The work function and density of states near the Fermi level of 6 films with (001) faces were calculated with RPBE, using VASP 6.6.1, and are collected in the table. The crystal structures had been relaxed beforehand with LDA.

| crystal | crystal structure | film | work function (eV) | DOS within 0.2 eV of the Fermi level (states/eV per atom) |
|---|---|---|---|---|
| MnGe(001) | P2_13 | 4.6 Å | 4.221 | 0.59 |
| PdSi(001) | Pnma | 12.1 Å | 4.467 | 0.42 |
| CoNi2CuPt2(001) | – | 12 Å, Co at the surface | 5.083 | 1.21 |
| Ti2N(001) | I4_1/amd | 10.9 Å | 3.349 | 0.58 |
| Al2CoRu(001) | P2_1 | 9.3 Å | 4.384 | 1.07 |
| PdSe2(001) | Pa-3 | 6.1 Å | 4.815 | 0.24 |

Sorting the crystals by density of states near the Fermi level does not produce any clear ordering in work function. MnGe(001) and Ti2N(001) have nearly the same density of states near the Fermi level (0.59 states/eV per atom and 0.58 states/eV per atom), but their work function differs clearly: 4.221 eV against 3.349 eV. The work function ranges from 3.349 eV for Ti2N(001) to 5.083 eV for CoNi2CuPt2(001).